## Crystals that contain zirconium: volume per atom and effective electron mass

Values: volume per atom and effective electron mass of 9 crystals that contain zirconium, obtained from r2SCAN+D3(BJ)-ATM calculations run in the unnamed plane-wave code.

| crystal | structure | volume per atom (Å³) | electron mass (mₑ) |
|---|---|---|---|
| ZrHf2TiO8 | R3m | 10.394 | 2.7 |
| Zr4HfO10 | Immm | 10.890 | 0.9 |
| ZrS2 | Pnma | 17.931 | 0.8 |
| ZrPtSe2S2 | P2/m | 22.617 | 0.4 |
| Ba3Zr2S7 | I4/mmm | 26.633 | 0.3 |
| ZrSi2GeO8 | Pm | 9.332 | 0.8 |
| ZrHf3Se3S5 | Cm | 23.848 | 0.6 |
| ZrSn3S8 | R-3m | 23.368 | 0.4 |
| ZrHf2Si4SnO16 | Immm | 10.063 | 0.8 |

Of all entries, Ba3Zr2S7 has the largest volume per atom, at 26.633 Å³, while ZrSi2GeO8 has the smallest, at 9.332 Å³. Broadly, effective electron mass and volume per atom run opposite, so a larger effective electron mass usually means a smaller volume per atom. The trend fails for ZrHf2TiO8 against ZrSi2GeO8. With the larger effective electron mass (2.7 mₑ against 0.8 mₑ), ZrHf2TiO8 has the larger volume per atom (10.394 Å³ against 9.332 Å³). For the 5 crystals that contain sulfur, the volume per atom averages 22.879 Å³. For the others it averages 10.170 Å³.